The table below summarises the density and lattice parameter a of 6 crystals of space group I4/mcm that contain zinc. All values were obtained from PET-MAD-S 1.6 calculations performed in UPET.

| crystal | density (g/cm³) | a (Å) |
|---|---|---|
| Th2Zn | 10.98 | 7.639 |
| ZnPbSe2 | 7.55 | 7.494 |
| ZnPbTe2 | 7.62 | 8.044 |
| K3ZnH5 | 2.02 | 7.423 |
| ZnIn2 | 7.47 | 7.055 |
| ZnPbS2 | 6.65 | 7.189 |

In broad terms, the lattice parameter a tends to be larger where the density is higher. Comparing ZnIn2 with K3ZnH5 illustrates a departure from the trend. With a density of 7.47 g/cm³ against 2.02 g/cm³, ZnIn2 might be expected to follow the pattern, yet its lattice parameter a of 7.055 Å is smaller than the 7.423 Å found for K3ZnH5.